**Table of formation energy and band gap for crystals that contain oxygen**

Listed are 15 crystals that contain oxygen with their formation energy and band gap, all computed at the r2SCAN level in VASP.

\begin{tabular}{lrr}
\hline
crystal & formation energy (eV/atom) & band gap (eV) \\
\hline
Sc2O3 (R-3) & -3.79 & 4.7 \\
La2Si2O7 (C2/m) & -3.48 & 5.1 \\
Ca3ZnO4 (P-43m) & -2.61 & 2.9 \\
SrZnO2 (Cmcm) & -2.35 & 2.7 \\
Sr2FeSnO6 (Fm-3m) & -2.34 & 0.0 \\
V2MoO8 (Cmm2) & -2.32 & 1.1 \\
Ga2O3 (R3m) & -2.03 & 2.6 \\
SrCd3O4 (Pm-3m) & -1.66 & 0.2 \\
NbIrRu2O8 (Imm2) & -1.59 & 0.0 \\
SbO2 (rutile) & -1.30 & 0.0 \\
Ir3WO8 (P2/m) & -1.22 & 0.0 \\
BaSbPO2 (P4/mmm) & -1.21 & 0.0 \\
NiBiO3 (R3m) & -1.14 & 0.0 \\
IrO2 (Pa-3) & -0.86 & 0.0 \\
HgNO3 (R3m) & -0.15 & 0.0 \\
\hline
\end{tabular}

As a rule, the formation energy is lower where the band gap is larger. The tendency fails for SrCd3O4 compared with Sr2FeSnO6: band gap 0.2 eV against 0.0 eV, yet formation energy −1.66 eV/atom against −2.34 eV/atom, so its formation energy is higher despite its larger band gap. The highest formation energy belongs to HgNO3 (−0.15 eV/atom), the lowest formation energy to Sc2O3 (−3.79 eV/atom).